This table holds calculated mean nearest-neighbour distance, formation energy and density for 9 crystals that contain strontium. The method is HSE06, and the program is VASP. The column with the mean atomic mass needs no calculation. The formula fixes it.

```
crystal             mean nearest-neighbour distance (Å)  mean atomic mass (u)  formation energy (eV/atom)  density (g/cm³)
SrHfO3 (I4/mcm)                                  2.1763                 62.82                     -3.5489             7.70
BaSrPb4 (P2/m)                                   3.1905                175.62                     -0.4996             7.99
SrAs2S6 (P-31m)                                  2.4125                 47.76                     -0.3021             3.39
Sr2TaAlO6 (P4/mmm)                               2.1026                 47.92                     -3.1617             6.68
Sr2SiO4 (I4/mmm)                                 2.0267                 38.19                     -2.9201             5.29
SrTaNO2 (P4mm)                                   2.0803                 62.91                     -2.4852             7.76
Sr2AuAs (Heusler)                                3.3076                111.78                     -1.0065             6.66
Sr2ScRuO6 (C2/m)                                 2.0722                 41.73                     -2.6312             5.49
SrBiAsS6 (P312)                                  2.4518                 62.65                     -0.2645             4.06
```

The density ranges from 3.39 g/cm³ for SrAs2S6 up to 7.99 g/cm³ for BaSrPb4. Crystals with a higher mean atomic mass mostly have a higher density too. Compare SrAs2S6 and Sr2SiO4. The mean atomic mass of SrAs2S6 is higher, 47.76 u against 38.19 u, but its density is lower: 3.39 g/cm³ against 5.29 g/cm³. SrAs2S6 is less dense than Sr2SiO4 despite its heavier atoms. The whole effect comes from the volume per atom, 23.363 Å³ for SrAs2S6 and 11.990 Å³ for Sr2SiO4, because density is mean atomic mass over that volume. Mean density: 4.70 g/cm³ for the 3 crystals that contain arsenic, 6.82 g/cm³ for all others. SrHfO3 (mean atomic mass 62.82 u) and SrBiAsS6 (mean atomic mass 62.65 u) are nearly level in mean atomic mass. In density they differ clearly, 7.70 g/cm³ against 4.06 g/cm³.